**Films that contain potassium: minimum direct gap and electron affinity**

This entry holds the minimum direct gap and electron affinity of 8 films that contain potassium, as calculated with PBEsol in GPAW 26.7.0.

```
crystal           crystal structure                    film  minimum direct gap (eV)  electron affinity (eV)
RbK2In3Te6(101)                   –   8 Å, K at the surface                    1.473                     3.4
KBiS2(11-20)                      –  10 Å, K at the surface                    1.164                     3.2
K2Sn2SbAs(10-10)                  –  7 Å, Sb at the surface                    0.556                     3.0
KAlTe2(101)                  I4/mcm                  10.7 Å                    1.969                     2.9
KTlBr2(11-20)                 P-3m1                   6.8 Å                    2.852                     2.6
K4ZnP2(11-20)                  R-3m                   8.4 Å                    0.367                     2.5
K4ZnAsP(11-20)                  R3m                  14.1 Å                    0.481                     2.4
K3Na2Cl5(010)                  Immm                  12.1 Å                    4.972                     1.3
```

K3Na2Cl5(010) has the largest minimum direct gap here, at 4.972 eV, and K4ZnP2(11-20) the smallest, at 0.367 eV. Sorting by minimum direct gap does not bring the electron affinities into any recognisable order.